## Calculated Poisson's ratio, maximum zone-centre phonon frequency without LO shift and elastic constant C33 of crystals of four elements

Table contents: Poisson's ratio, maximum zone-centre phonon frequency without LO shift and elastic constant C33 of 12 crystals of four elements, from PET-OMAD-S calculations performed with UPET 0.3.1.

```
crystal,structure,Poisson's ratio,"max. phonon at Γ, no LO shift (cm⁻¹)",C33 (GPa)
ZnBeTeSe,R3m,0.267,513.60,120.0
Cd5Te2Se2S,R3m,0.356,270.07,77.8
ZrHf2Nb2N5,R3m,0.274,559.85,388.6
Hf2Ti2C3N,R3m,0.205,696.36,444.0
VWSi2Ge2,P4/mmm,0.196,403.15,393.9
Mg3BeSeS3,R3m,0.364,587.46,118.2
Zn2SiSnBi4,I-4,0.323,281.89,57.8
Mg6WSeO12,R-3,0.272,840.81,226.5
MgZnCd2S4,P3m1,0.357,374.55,107.9
In3AgAs2Se2,P-4m2,0.336,219.21,66.9
Zr2Ti2CN3,R3m,0.242,639.27,394.3
Ga2InSbAs2,P3m1,0.279,243.32,106.9
```

The highest maximum zone-centre phonon frequency without LO shift is found for Mg6WSeO12, the lowest maximum zone-centre phonon frequency without LO shift for In3AgAs2Se2. A higher maximum zone-centre phonon frequency without LO shift is mostly accompanied by a higher elastic constant C33. Mg3BeSeS3 deviates from this trend: its maximum zone-centre phonon frequency without LO shift (587.46 cm⁻¹) exceeds that of VWSi2Ge2 (403.15 cm⁻¹), yet its elastic constant C33 (118.2 GPa) is lower than that of VWSi2Ge2 (393.9 GPa). A further deviation occurs for Zn2SiSnBi4 and Ga2InSbAs2. With maximum zone-centre phonon frequency without LO shift values of 281.89 cm⁻¹ and 243.32 cm⁻¹, Zn2SiSnBi4 has the higher maximum zone-centre phonon frequency without LO shift, yet its elastic constant C33 (57.8 GPa) is lower than that of Ga2InSbAs2 (106.9 GPa). For the subset of 3 crystals that contain nitrogen, the mean maximum zone-centre phonon frequency without LO shift is 631.83 cm⁻¹. For the remaining crystals it is 414.90 cm⁻¹.